### Crystals that contain vanadium and their maximum atomic spin moments

Here you find calculated maximum atomic spin moments for 10 crystals that contain vanadium. The method is r2SCAN, and the program is VASP. The crystal structures were relaxed beforehand with another method, PBE+U. The mean atomic mass is not a calculated result. It follows from the formula.

```
crystal            mean atomic mass (u)  max. spin moment of an atom (μB)
V2CoNi2O8 (Cmce)                  31.25                               2.6
Sr6V3FeO14 (Amm2)                 39.93                               4.1
V4Cu3AuO12 (R-3)                  39.17                               0.8
V3O5F (Pc)                        27.98                               1.7
VSbO2F2 (C2/c)                    40.45                               1.9
Sr2VAl3O8 (P2_1)                  31.08                               1.8
V4Ag2O11 (C2/m)                   35.03                               0.0
RbVCoO4 (Pna2_1)                  37.05                               2.6
VCoCuO4 (Cmcm)                    33.92                               2.7
VBi2O5 (Cmc2_1)                   68.61                               0.9
```

The mean atomic mass does not tell you much about the maximum atomic spin moment here. We see no clear trend. Group the crystals by whether they contain cobalt. The 3 that do have a mean maximum atomic spin moment of 2.6 μB. Those that do not have a mean of 1.6 μB. Sr6V3FeO14 has the largest maximum atomic spin moment in the table, with 4.1 μB. V4Ag2O11 has the smallest maximum atomic spin moment, with 0.0 μB.